### Calculated longitudinal speed of sound, electronic permittivity and shear modulus of crystals of space group Pm-3m that contain iodine

We look at 11 crystals of space group Pm-3m that contain iodine. The table gives their longitudinal speed of sound, electronic permittivity and shear modulus. The values were calculated in VASP 6.6.1 with PBEsol.

```json
[
  {"crystal": "Li4H3I", "longitudinal speed of sound (km/s)": 4.97, "electronic relative permittivity": 4.2, "shear modulus (GPa)": 19.41},
  {"crystal": "Na4IF3", "longitudinal speed of sound (km/s)": 4.08, "electronic relative permittivity": 2.3, "shear modulus (GPa)": 15.69},
  {"crystal": "K4IF3", "longitudinal speed of sound (km/s)": 3.62, "electronic relative permittivity": 2.2, "shear modulus (GPa)": 10.52},
  {"crystal": "KLi3I4", "longitudinal speed of sound (km/s)": 2.91, "electronic relative permittivity": 3.8, "shear modulus (GPa)": 10.19},
  {"crystal": "Na4HI3", "longitudinal speed of sound (km/s)": 3.04, "electronic relative permittivity": 3.4, "shear modulus (GPa)": 9.61},
  {"crystal": "Rb4IF3", "longitudinal speed of sound (km/s)": 2.92, "electronic relative permittivity": 2.2, "shear modulus (GPa)": 8.88},
  {"crystal": "RbLi3I4", "longitudinal speed of sound (km/s)": 2.76, "electronic relative permittivity": 3.7, "shear modulus (GPa)": 8.84},
  {"crystal": "K3LiI4", "longitudinal speed of sound (km/s)": 2.62, "electronic relative permittivity": 3.2, "shear modulus (GPa)": 6.80},
  {"crystal": "K4I3Cl", "longitudinal speed of sound (km/s)": 2.73, "electronic relative permittivity": 2.8, "shear modulus (GPa)": 6.66},
  {"crystal": "Rb4I3F", "longitudinal speed of sound (km/s)": 2.40, "electronic relative permittivity": 2.6, "shear modulus (GPa)": 5.98},
  {"crystal": "Rb3KI4", "longitudinal speed of sound (km/s)": 2.30, "electronic relative permittivity": 2.9, "shear modulus (GPa)": 5.44}
]
```

Sort the crystals by shear modulus. The longitudinal speed of sound then mostly grows as well. So a higher shear modulus tends to mean a higher longitudinal speed of sound. KLi3I4 has a higher shear modulus than Na4HI3 (10.19 GPa against 9.61 GPa). Yet its longitudinal speed of sound is lower: 2.91 km/s against 3.04 km/s. Split the table in two. The 4 crystals that contain rubidium have a mean longitudinal speed of sound of 2.59 km/s. The rest have 3.42 km/s. The series Na4IF3 4.08 km/s, K4IF3 3.62 km/s, Rb4IF3 2.92 km/s changes one element down a group. The longitudinal speed of sound decreases at each step.